# Computed electron mean free path at 300 K, formation energy, phonon-limited resistivity at 300 K and Drude plasma energy for a set of crystals that contain molybdenum

Listed below are the electron mean free path at 300 K, formation energy, phonon-limited resistivity at 300 K and Drude plasma energy of 11 crystals that contain molybdenum, as calculated using r2SCAN and the unnamed code.

```
crystal     structure  electron mean free path at 300 K (nm)  formation energy (eV/atom)  resistivity from phonons at 300 K (μΩ cm)  Drude plasma energy (eV)
MoP           WC type                                  10.65                      −0.710                                       11.1                      5.50
VMoN             Imma                                   4.59                      −0.680                                       39.6                      3.37
ZrTa2MoSi2       Fmm2                                   4.38                      −0.556                                       46.7                      2.98
TaNb2MoC2        P3m1                                   8.30                      −0.538                                       22.3                      4.08
Mo2AsP          P-6m2                                   8.95                      −0.493                                       13.5                      5.25
Ti2RuMo        P4/mmm                                   6.89                      −0.446                                       11.6                      6.62
Mo2Si3Ge         Amm2                                  36.20                      −0.356                                       17.5                      2.23
MoB2         I4_1/amd                                   2.13                      −0.278                                       32.7                      7.22
TaMo           P4/nmm                                  13.05                      −0.138                                        6.1                      7.45
TiTaMo2       Heusler                                   4.10                      −0.109                                       14.4                      7.84
Nb3Mo           Fm-3m                                   4.93                      −0.058                                       11.5                      8.62
```

In general, a higher Drude plasma energy is accompanied by a higher formation energy. An exception is MoP: its Drude plasma energy (5.50 eV) is higher than that of Mo2Si3Ge (2.23 eV), yet its formation energy (−0.710 eV/atom) is lower than that of Mo2Si3Ge (−0.356 eV/atom).